Formation energy, volume per atom and effective hole mass of crystals of four elements

For 12 crystals of four elements, the formation energy, volume per atom and effective hole mass below were computed with PBE+D3 using GPAW 26.7.0.

| crystal | formation energy (eV/atom) | volume per atom (Å³) | hole mass (mₑ) |
|---|---|---|---|
| AlGa2InAs4 (Pm) | -0.3493 | 24.6 | 0.08 |
| AlGa2In2P5 (Cm) | -0.3992 | 22.6 | 0.22 |
| MgZnAsI (P3m1) | -0.4662 | 29.6 | 0.39 |
| Zn3CdTe2Se2 (Cmm2) | -0.5259 | 26.8 | 0.19 |
| Zn4Te2SeS (P-42m) | -0.5723 | 24.5 | 0.22 |
| GaInSeS (P-6m2) | -0.5883 | 25.8 | 0.26 |
| Zn2CdHgS4 (P3m1) | -0.6536 | 22.3 | 0.35 |
| Be2CdHgS4 (P3m1) | -0.6589 | 19.4 | 0.57 |
| AlGaIn2S6 (R3) | -0.7592 | 20.0 | 0.67 |
| Ca2CdHgS4 (P3m1) | -1.1942 | 28.2 | 0.39 |
| CsKMg2F6 (Fm-3m) | -3.2875 | 14.3 | 1.25 |
| BaSrCl2F2 (Imma) | -3.3431 | 22.0 | 1.47 |

The formation energy mostly falls as the effective hole mass rises: a larger effective hole mass tends to come with a lower formation energy. The trend fails for MgZnAsI against GaInSeS. With the larger effective hole mass (0.39 mₑ against 0.26 mₑ), MgZnAsI has the higher formation energy (-0.4662 eV/atom against -0.5883 eV/atom). The formation energy is highest for AlGa2InAs4, at -0.3493 eV/atom, and lowest for BaSrCl2F2, at -3.3431 eV/atom.